Below are the minimum direct gaps of 7 crystals of space group P3_221. They were calculated, not measured. The method was PBEsol, and the program was FLEUR MaX-R8.1. Structures were not relaxed in this step. They had been relaxed beforehand with r2SCAN. The mean atomic mass was taken from the formula. The calculations do not affect it.

| crystal | mean atomic mass (u) | minimum direct gap (eV) |
|---|---|---|
| HgTe | 164.09 | 0.79 |
| HgSe | 139.78 | 1.01 |
| Te | 127.60 | 0.29 |
| CO2 | 14.67 | 6.30 |
| S | 32.06 | 2.30 |
| Se | 78.97 | 1.17 |
| HgS | 116.33 | 1.54 |

The largest minimum direct gap in the table belongs to CO2, with 6.30 eV. The smallest belongs to Te, with 0.29 eV. Crystals with a higher mean atomic mass mostly have a smaller minimum direct gap. HgTe and Te go against this tendency. HgTe has the higher mean atomic mass, 164.09 u against 127.60 u. Yet its minimum direct gap is larger, 0.79 eV against 0.29 eV. In the series HgS 1.54 eV, HgSe 1.01 eV, HgTe 0.79 eV, one element moves down its group. The minimum direct gap falls at each step.